Calculated volume per atom, effective electron mass and density for crystals of space group I-42m

Let's start with the table. It has 9 crystals of space group I-42m, and the volume per atom, effective electron mass and density for each come from calculations with PBEsol in the unnamed code.

```
crystal     volume per atom (Å³)  electron mass (mₑ)  density (g/cm³)
Ba6SiSnO10                 17.14                0.57            6.086
K3TaO8                     14.96                1.47            3.942
Na3VO4                     14.80                2.15            2.580
VAg3O4                     14.73                0.64            6.178
LaLuIn2O6                  13.30                0.31            7.984
LaLuSc2O6                  12.40                1.22            6.695
LaLuGa2O6                  11.13                0.51            8.192
LaLuAl2O6                  10.33                0.71            7.459
ScAl2BiO6                  10.01                0.31            6.701
```

The density spans from 2.580 g/cm³ for Na3VO4 up to 8.192 g/cm³ for LaLuGa2O6. If you sort by volume per atom, the density mostly goes down, so a larger volume per atom tends to come with a lower density.

Not every crystal fits, though. Ba6SiSnO10 has a volume per atom of 17.14 Å³ against 14.80 Å³ for Na3VO4, but its density, at 6.086 g/cm³, is higher than the 2.580 g/cm³ of Na3VO4. For Ba6SiSnO10, the volume per atom is larger than for Na3VO4, yet the density is higher. Since density is mean atomic mass over volume per atom, the heavier average atom of Ba6SiSnO10 (62.8 u compared with 23.0 u) accounts for this. Take the 4 crystals that contain lanthanum. Their mean density is 7.582 g/cm³. For the remaining crystals it's 5.097 g/cm³.